### Computed densities of states near the Fermi level across crystals of space group C2/m

For 9 crystals of space group C2/m, the table gives densities of states near the Fermi level. The values come from PBE calculations that I run in CP2K. For the structures, I rely on relaxations done with r2SCAN before the present calculations. Unlike the other columns, the mean atomic mass follows directly from the formula.

```
crystal,mean atomic mass (u),DOS within 0.2 eV of the Fermi level (states/eV per atom)
Ti2W3Si4,84.40,0.55
W2Mo3,131.11,0.54
Zr5C2N3,52.22,0.28
Pd2W3Si4,97.41,0.58
HfTa3C4,96.17,0.28
Zr3HfN4,63.52,0.32
ZrTi2MoC4,41.37,0.34
PtRu2,132.41,0.95
TaNb3N4,64.46,0.39
```

Ti2W3Si4 has a mean atomic mass of 84.40 u and W2Mo3 one of 131.11 u, although their density of states near the Fermi level is almost the same (0.55 states/eV per atom and 0.54 states/eV per atom). On the whole, the mean atomic mass rises with the density of states near the Fermi level: where the density of states near the Fermi level is higher, the mean atomic mass tends to be higher too. ZrTi2MoC4 and HfTa3C4 go against this: ZrTi2MoC4 has the higher density of states near the Fermi level (0.34 states/eV per atom against 0.28 states/eV per atom), yet its mean atomic mass is lower, 41.37 u against 96.17 u. The mean density of states near the Fermi level is 0.30 states/eV per atom among the crystals that contain carbon (there are 3) and 0.56 states/eV per atom among the others.